Calculated values (LDA, VASP) of the density and volume per atom are tabulated for 12 crystals of two elements. Mean atomic masses are taken from the formulas, not from the calculations.

| crystal | structure | density (g/cm³) | mean atomic mass (u) | volume per atom (Å³) |
|---|---|---|---|---|
| TaRu | P4/mmm | 15.4 | 141 | 15.2 |
| MnO2 | rutile | 5.6 | 29 | 8.6 |
| PdMo | WC type | 11.6 | 101 | 14.5 |
| Zr3Cu | Cu3Au type | 7.5 | 84 | 18.6 |
| AgAs | Pmma | 8.7 | 91 | 17.4 |
| TiO | WC type | 5.8 | 32 | 9.2 |
| ScCo | CsCl type | 6.2 | 52 | 14.0 |
| Nb3Pd | Cmmm | 9.8 | 96 | 16.3 |
| ReB2 | P6_3/mmc | 12.9 | 69 | 8.9 |
| WC | rock salt | 16.0 | 98 | 10.2 |
| SnO2 | Pnnm | 7.0 | 50 | 11.9 |
| MgS | zinc blende | 2.1 | 28 | 21.8 |

The highest density in the table is found for WC (16.0 g/cm³), the lowest for MgS (2.1 g/cm³). Where the density is higher, the mean atomic mass is mostly higher too.

An exception is ReB2: its density is higher than that of AgAs (12.9 g/cm³ against 8.7 g/cm³), yet its mean atomic mass is lower (69 u against 91 u). The volume per atom of AgAs is 17.4 Å³, that of ReB2 is 8.9 Å³. Since density is the mean atomic mass divided by this volume, the greater room taken by the atoms of AgAs makes it the less dense crystal, although its atoms are heavier.